Below you'll find minimum direct gaps for 10 crystals that contain cadmium. These are calculated values (AM05, run in SIESTA). Structural relaxation was done separately, with PBEsol, before any of these values were calculated. The values for mean atomic mass follow from the formula alone and weren't calculated.

```
crystal         structure  mean atomic mass (u)  minimum direct gap (eV)
ZnCdSi2O6              R3                  33.0                     3.22
Mg2ZnCdO4            Amm2                  36.3                     1.59
Sc3Zn2Ga3CdO12         Cm                  37.1                     2.33
CdAs2O6             P-31m                  39.8                     2.21
MnCrCdO4             C2/c                  40.5                     0.54
CdSiCS               P3m1                  46.1                     0.76
Zn3CdSe4            P-43m                  78.1                     1.27
ZnCdHgS3             Imm2                  79.1                     0.89
ZnCdHgSe3            Imm2                 102.5                     0.30
ZnCdHgTe3            Imm2                 126.9                     0.45
```

Going up in minimum direct gap, the mean atomic mass mostly goes down: a larger minimum direct gap tends to come with a lower mean atomic mass. It doesn't hold for Zn3CdSe4 and MnCrCdO4. With 1.27 eV against 0.54 eV, Zn3CdSe4 has the larger minimum direct gap of the two, yet its mean atomic mass (78.1 u) is higher than that of MnCrCdO4 (40.5 u). The 5 crystals that contain oxygen have a mean minimum direct gap of 1.98 eV. The rest come to 0.73 eV.